## Crystals of four elements: calculated maximum zone-centre phonon frequency without LO shift, volume per atom, minimum optical phonon frequency and density

What follows is a table of 11 crystals of four elements with their maximum zone-centre phonon frequency without LO shift, volume per atom, minimum optical phonon frequency and density, each value calculated with MACE-MPA-0+D3(BJ) in MACE.

```
crystal      structure  max. phonon at Γ, no LO shift (cm⁻¹)  volume per atom (Å³)  min. optical phonon at Γ (cm⁻¹)  density (g/cm³)
ZrHfSn2S8         C2/m                                   333                  22.9                            43.53            4.616
CuAsPCl           P3m1                                   248                  18.2                            32.63            4.665
YScAlN3           Imm2                                   608                  11.4                          -232.78            4.917
Sc2ZnSnO6        P-6m2                                   653                  12.3                           -41.16            5.008
Mg3Zn2Hg3S8       C2/m                                   378                  20.1                           -79.94            5.497
In7As2P3N2          Cm                                   480                  23.1                            45.25            5.525
ZrHfSe2S2        P-3m1                                   314                  23.5                            22.87            5.798
LaLuNb2O8           C2                                   789                  12.9                           103.24            6.730
BiSb3Te5Se         R3m                                   181                  31.2                            23.57            6.871
Bi5SbTe8Se          Cm                                   164                  32.9                            35.92            7.618
TaGaPb2N4         P4mm                                   669                  15.0                          -151.04            9.984
```

Of all the crystals in the table, Bi5SbTe8Se has the largest volume per atom, at 32.9 Å³, while YScAlN3 has the smallest, at 11.4 Å³. The maximum zone-centre phonon frequency without LO shift and the volume per atom broadly run against each other here, so that a higher maximum zone-centre phonon frequency without LO shift usually comes with a smaller volume per atom. In7As2P3N2 and CuAsPCl go against the trend. With a maximum zone-centre phonon frequency without LO shift of 480 cm⁻¹, In7As2P3N2 lies above CuAsPCl at 248 cm⁻¹, while its volume per atom is larger, at 23.1 Å³ against 18.2 Å³. If you separate out the 3 crystals that contain selenium, their mean volume per atom is 29.2 Å³, against 17.0 Å³ for the remaining ones.

The table lists the phonon frequencies, and any that are negative are really imaginary. That is the sign that the structure is not stable in this particular form. Calculations like these leave open whether all of the crystals can be made, and some have so far only been described on paper.